The table below lists the mean nearest-neighbour distance and lattice parameter c of 6 crystals of the WC type, calculated with AM05 in SIESTA.

| crystal | mean nearest-neighbour distance (Å) | c (Å) |
|---|---|---|
| MoN | 2.168 | 2.83 |
| NbP | 2.523 | 3.32 |
| ZrS | 2.613 | 3.43 |
| TiCu | 2.651 | 4.52 |
| TiZn | 2.696 | 4.76 |
| SrLa | 3.877 | 6.45 |

In terms of mean nearest-neighbour distance, SrLa comes out on top with 3.877 Å, and MoN at the bottom with 2.168 Å. Lattice parameter c and mean nearest-neighbour distance give one and the same ordering of all crystals listed.